**Table: lattice parameter a, formation energy and density for crystals with the wurtzite structure**

We ran SevenNet-0 calculations in SevenNet on 11 crystals with the wurtzite structure and collected their lattice parameter a, formation energy and density in the table below. We list the mean atomic mass for reference only, since it comes from the formula and not from the calculations.

\begin{tabular}{lrrrr}
\hline
crystal & mean atomic mass (u) & a (Å) & formation energy (eV/atom) & density (g/cm³) \\
\hline
BN & 12.4 & 2.555 & -1.2362 & 3.45 \\
SiC & 20.0 & 3.093 & -0.2751 & 3.17 \\
AlN & 20.5 & 3.128 & -1.4538 & 3.20 \\
GaN & 41.9 & 3.217 & -0.5118 & 5.92 \\
GeC & 42.3 & 3.247 & 0.4135 & 5.76 \\
BeS & 20.5 & 3.446 & -1.0737 & 2.35 \\
AuS & 114.5 & 3.992 & 0.0692 & 8.26 \\
BeTe & 68.3 & 3.995 & -0.3902 & 4.98 \\
GaAs & 72.3 & 4.056 & -0.3453 & 5.04 \\
SiSn & 73.4 & 4.274 & 0.1622 & 4.40 \\
MgTe & 76.0 & 4.594 & -0.9000 & 3.65 \\
\hline
\end{tabular}

No crystal in the table has a lattice parameter a above that of MgTe (4.594 Å) or below that of BN (2.555 Å). Where the mean atomic mass is higher, the lattice parameter a is usually larger too. Take AuS (mean atomic mass 114.5 u, lattice parameter a 3.992 Å) and GaAs (mean atomic mass 72.3 u, lattice parameter a 4.056 Å). The first has the higher mean atomic mass, but its lattice parameter a is smaller, which goes against the trend.